Calculated elastic constant C13, elastic constant C44, elastic constant C33 and formation energy of crystals of space group P4/mmm that contain bromine

This table collects elastic constant C13, elastic constant C44, elastic constant C33 and formation energy for 10 crystals of space group P4/mmm that contain bromine, each calculated with PBE in GPAW 26.7.0.

```
crystal	C13 (GPa)	C44 (GPa)	C33 (GPa)	formation energy (eV/atom)
NaCuBr2	23.2	12.11	51.1	-0.850
LiAgBrCl	28.4	10.82	55.0	-1.042
Sc2PBr3	10.2	17.37	157.4	-1.347
CsSnBr2Cl	8.4	5.77	47.7	-1.382
CsPbBr2Cl	7.3	4.88	47.3	-1.454
Sc2PBrCl2	12.1	18.56	176.3	-1.512
K2IBr	3.5	1.80	35.2	-1.646
Rb2IBr	4.0	2.94	29.0	-1.680
Cs2IBr	4.5	3.69	23.9	-1.743
CsBaBr2Cl	4.3	2.92	41.0	-2.174
```

As a rule, the entries with a higher formation energy are also those with a higher elastic constant C13. CsSnBr2Cl and Sc2PBrCl2 go against this: CsSnBr2Cl has the higher formation energy of the two (-1.382 eV/atom against -1.512 eV/atom), yet its elastic constant C13 is lower, 8.4 GPa against 12.1 GPa. Another case runs against the tendency. The formation energy of K2IBr (-1.646 eV/atom) is higher than that of Cs2IBr (-1.743 eV/atom), whereas the elastic constant C13 of K2IBr (3.5 GPa) is lower than the elastic constant C13 of Cs2IBr (4.5 GPa).